## Calculated density and mean nearest-neighbour distance for crystals that contain sulfur

The following values of density and mean nearest-neighbour distance were obtained by calculation for 16 crystals that contain sulfur. All calculations used MACE-MPA-0 as implemented in MACE.

```
crystal     structure  density (g/cm³)  mean nearest-neighbour distance (Å)
MgPb4Se4S        I4mm              7.1                               2.8637
KHgS             C2/m              5.2                               2.8582
InTlS2           R-3m              6.4                               2.8161
Sc3Sb2S         P-3m1              5.0                               2.7976
Cd4HgTe3S2         Cm              5.6                               2.6696
KSbS2            C2/c              3.0                               2.6590
Zn2SeS           R-3m              5.6                               2.5991
BiS3              R3m              4.9                               2.5953
Ge2Sb2S5           Cm              4.0                               2.4867
Mg2Zn2TeS3       Amm2              3.5                               2.4512
SiGeSn2S8        Pmmm              3.8                               2.4148
Zn5Se2S3           Cm              4.5                               2.3852
Ta3NbS10         P4mm              3.3                               2.3331
FeCu2SnS4       I-42m              4.4                               2.3241
Li2S            Pn-3m              1.0                               2.2807
CuCSN             R3m              2.8                               1.4761
```

Of all entries, MgPb4Se4S has the highest density (7.1 g/cm³) and Li2S the lowest (1.0 g/cm³). The data show that a higher density is usually found alongside a larger mean nearest-neighbour distance.

Compared with Zn5Se2S3, KSbS2 has a larger mean nearest-neighbour distance, 2.6590 Å against 2.3852 Å. Its density, however, is lower: 3.0 g/cm³ against 4.5 g/cm³. With a mean nearest-neighbour distance of 2.3241 Å, FeCu2SnS4 is close to Li2S (2.2807 Å). The density of the two is nonetheless quite different, 4.4 g/cm³ for FeCu2SnS4 and 1.0 g/cm³ for Li2S. The mean density is 5.7 g/cm³ among the 3 crystals that contain selenium and 4.1 g/cm³ among the remainder. Not all of these crystals are known to be obtainable. Such calculations cannot decide this, and some exist only in calculation.